This file holds net spin moments per atom for 11 crystals that contain strontium. The values come from r2SCAN calculations run in VASP 6.6.1. Before these calculations, all structures had been relaxed with PBE+U. Note on mean atomic mass: it is derived from the formula alone.

| crystal | structure | net moment per atom (μB) | mean atomic mass (u) |
|---|---|---|---|
| SrMn7O12 | Im-3 | 1.350 | 33.21 |
| Sr5Fe2BiO10 | I4/mmm | 0.497 | 51.04 |
| SrCaNiF6 | Aea2 | 0.222 | 33.38 |
| SrCaV2O6 | Cmcm | 0.200 | 32.56 |
| Ba2SrNi2O6 | I4/mmm | 0.182 | 52.33 |
| Sr2FeCoF9 | P2_1 | 0.154 | 35.46 |
| Sr2V3Ag2O10 | Fmm2 | 0.056 | 41.40 |
| NaSrVO4 | Pnma | 0.000 | 32.22 |
| Ba4SrCr5O14 | P-3m1 | 0.000 | 46.70 |
| Sr4NbVO8 | Cmmm | 0.000 | 44.45 |
| SrFe2SiO6 | C2 | 0.000 | 32.34 |

Knowing the net spin moment per atom of a crystal here does not help predict its mean atomic mass.